We calculated the density, density of states near the Fermi level and volume per atom of 16 crystals that contain nickel. The method was WC, and the program was SIESTA. The results fill the table below. Unlike the other values, the mean atomic mass is fixed by the formula alone.

| crystal | density (g/cm³) | DOS within 0.2 eV of the Fermi level (states/eV per atom) | mean atomic mass (u) | volume per atom (Å³) |
|---|---|---|---|---|
| ZrAlNi (P-62m) | 6.25 | 0.5 | 58.97 | 15.67 |
| LaNiSi (I4_1md) | 6.34 | 0.8 | 75.23 | 19.70 |
| Fe2Ni (CdI2 type) | 8.52 | 0.9 | 56.79 | 11.07 |
| Ni4HgGe (P-6m2) | 11.14 | 0.7 | 84.67 | 12.62 |
| NiRu (P4/mmm) | 11.06 | 1.4 | 79.88 | 12.00 |
| NiTe (NiAs type) | 8.48 | 0.6 | 93.15 | 18.23 |
| Ni3Sn2Bi2 (C2/m) | 10.25 | 0.5 | 118.78 | 19.24 |
| NiO (P4_2/mnm) | 5.71 | 1.1 | 37.35 | 10.86 |
| Ni2Ge (P6_3/mmc) | 9.10 | 0.6 | 63.34 | 11.55 |
| ZnNiCu2 (P4/mmm) | 9.13 | 0.3 | 62.79 | 11.42 |
| ZnNi (CsCl type) | 8.95 | 0.6 | 62.04 | 11.51 |
| NiCuSn (P3m1) | 8.23 | 0.5 | 80.32 | 16.21 |
| ZrNiCu (P-62m) | 8.12 | 0.7 | 71.15 | 14.56 |
| Zr2V3Ni (R-3m) | 7.01 | 1.1 | 65.66 | 15.55 |
| NiRuGe2 (P4/mmm) | 9.56 | 0.5 | 76.26 | 13.25 |
| NiCu2Ag (R-3m) | 9.73 | 0.5 | 73.41 | 12.53 |

LaNiSi has the largest volume per atom in the table, at 19.70 Å³. NiO has the smallest, at 10.86 Å³. In most cases, the crystal with the larger volume per atom also has the higher mean atomic mass. Not every crystal fits. ZrAlNi has a larger volume per atom than NiRu, 15.67 Å³ against 12.00 Å³. Yet its mean atomic mass is lower, 58.97 u against 79.88 u.